## Computed Young's modulus, density and volume per atom for crystals of space group Cc that contain oxygen

This table holds calculated Young's modulus, density and volume per atom for 15 crystals of space group Cc that contain oxygen, obtained with MACE-MPA-0 in MACE.

```
crystal,Young's modulus (GPa),density (g/cm³),volume per atom (Å³)
YNbCd2O6,33.3,5.43,15.36
TaSbO5,197.4,7.43,12.22
BaGa2O4,85.7,4.89,16.53
AlP3O9,139.2,2.76,12.20
ScBS2O,112.0,3.00,15.02
YAlO3,101.5,3.56,15.29
AsPO5,42.8,2.89,15.26
SiGeCSO,77.9,3.11,17.14
YNbMn2O6,66.0,4.53,14.21
BiPO5,61.5,5.20,14.59
YMg2NbO6,88.6,4.00,13.57
Sc4Ga2Ge3O15,154.2,4.29,12.54
NbSbO5,169.9,5.63,12.41
Mg2SiSnO6,120.7,4.03,12.00
ReMoO5,139.7,7.06,12.17
```

A higher Young's modulus tended to go with a smaller volume per atom. One exception was YAlO3: its Young's modulus was higher than that of YNbMn2O6 (101.5 GPa against 66.0 GPa), yet its volume per atom was larger (15.29 Å³ against 14.21 Å³). For volume per atom, the extremes were SiGeCSO at 17.14 Å³ and Mg2SiSnO6 at 12.00 Å³.